This table contains the elastic constant C13, density, bulk modulus and mean nearest-neighbour distance of 18 crystals that contain aluminium. All values were obtained from calculations with r2SCAN+rVV10 in the unnamed plane-wave code.

```
crystal        structure  C13 (GPa)  density (g/cm³)  bulk modulus (GPa)  mean nearest-neighbour distance (Å)
AlN                P-6m2      32.03            2.872              108.03                                1.806
ScAlCu2O4          P-3m1     108.32            4.870              167.08                                1.878
AlInCu2O4          P-3m1     113.51            5.935              161.30                                1.892
GaAlN2             P-4m2     160.63            4.777              206.46                                1.903
HfAl2SnO6         P4/mmm     130.60            7.461              219.30                                1.973
HfAl2PbO6         P4/mmm     129.79            8.848              220.35                                1.977
YSc2AlO6              R3     119.92            4.388              190.91                                1.995
AlGaPN              P3m1      63.59            3.821              116.98                                2.031
Sr4TaNbAl2O12     I4/mmm     106.07            6.049              187.95                                2.076
Ba4TaNbAl2O12     I4/mmm     112.44            6.960              176.84                                2.128
YAlInN3             P3m1      98.83            6.415              199.25                                2.236
GaAlP2             P-4m2      66.12            3.247               91.01                                2.362
Al2S3               R-3c      58.77            2.912              108.31                                2.370
Al3As2P             P3m1      41.38            3.302               82.02                                2.409
AlGa2In2P5         I-4m2      61.59            4.116               81.72                                2.420
GaAlAs2            P-4m2      55.21            4.524               76.29                                2.449
GaAlSb2            P-4m2      41.08            4.898               56.65                                2.653
TiAl              P4/mmm      89.02            3.892              122.76                                2.808
```

The highest elastic constant C13 in the table belongs to GaAlN2, at 160.63 GPa, while the lowest is that of AlN, at 32.03 GPa. In most cases, a higher bulk modulus is accompanied by a higher elastic constant C13. Compared with AlInCu2O4, YAlInN3 has the higher bulk modulus (199.25 GPa against 161.30 GPa) and nevertheless the lower elastic constant C13 (98.83 GPa against 113.51 GPa), contrary to the tendency. A further exception is found for AlN and AlGa2In2P5. Although AlN has the higher bulk modulus (108.03 GPa against 81.72 GPa), its elastic constant C13 of 32.03 GPa is lower than that of AlGa2In2P5, which is 61.59 GPa. Averaged over the 7 crystals that contain oxygen, the elastic constant C13 is 117.24 GPa. For the others, the mean is 69.84 GPa.